I computed the volume per atom and density of 10 crystals that contain thallium at the PBE level with GPAW, and the table below summarizes the values. The mean atomic mass follows from the formula alone and is not a result of the calculations.

| crystal | structure | volume per atom (Å³) | density (g/cm³) | mean atomic mass (u) |
|---|---|---|---|---|
| LaZnTlMoO6 | F-43m | 13.0 | 7.7 | 60.06 |
| Sr2TlCuO5 | P4/mmm | 14.2 | 6.8 | 58.13 |
| Mg10GaTl | C2 | 22.4 | 3.2 | 43.10 |
| RbTlBi2O4 | C2 | 23.6 | 6.8 | 96.48 |
| AlTlCl4 | I4/mcm | 27.0 | 3.8 | 62.19 |
| AlTlBi2 | P4/mmm | 28.8 | 9.3 | 162.33 |
| TlAs | zinc blende | 31.9 | 7.3 | 139.65 |
| NbTl6AsSe8 | P-43m | 32.2 | 6.5 | 126.62 |
| NbTl3Se4 | I-43m | 32.3 | 6.6 | 127.74 |
| CsTlI2Br | P4/mmm | 46.4 | 4.8 | 134.20 |

CsTlI2Br has the largest volume per atom in the table, at 46.4 Å³, while the smallest volume per atom, 13.0 Å³, belongs to LaZnTlMoO6. The volume per atom and the mean atomic mass mostly rise together in this table: a larger volume per atom usually goes with a higher mean atomic mass.

For NbTl3Se4 and AlTlBi2, the trend is reversed: NbTl3Se4 has the larger volume per atom of the two (32.3 Å³ and 28.8 Å³), but the mean atomic mass of NbTl3Se4 (127.74 u) is lower than that of AlTlBi2 (162.33 u). Separating the 3 crystals that contain oxygen from the rest gives mean volumes per atom of 16.9 Å³ and 31.6 Å³, respectively.